**Static permittivity and band gap of crystals that contain chlorine**

This table gives 10 crystals that contain chlorine with their static permittivity and band gap, calculated in the unnamed plane-wave code with r2SCAN+D4.

| crystal | static relative permittivity | band gap (eV) |
|---|---|---|
| CsCl (rock salt) | 5.28 | 5.516 |
| Rb4Br3Cl (Im-3m) | 7.41 | 5.040 |
| K4Br3Cl (Im-3m) | 8.48 | 5.014 |
| RbCl (rock salt) | 4.73 | 5.588 |
| KCl (rock salt) | 4.64 | 5.867 |
| KClO3 (P2_1/m) | 4.43 | 5.924 |
| Cs4Br3Cl (Im-3m) | 7.55 | 5.369 |
| CaCl2 (Pnnm) | 6.46 | 6.060 |
| AcCl3 (P6_3/m) | 7.73 | 5.610 |
| AgCl (rock salt) | 10.32 | 1.476 |

Crystals with a higher static permittivity mostly have a smaller band gap, with some exceptions. Compare CaCl2 and RbCl. CaCl2 has a higher static permittivity (6.46 vs 4.73), but its band gap is larger: 6.060 eV vs 5.588 eV. The largest band gap belongs to CaCl2 (6.060 eV), the smallest band gap to AgCl (1.476 eV).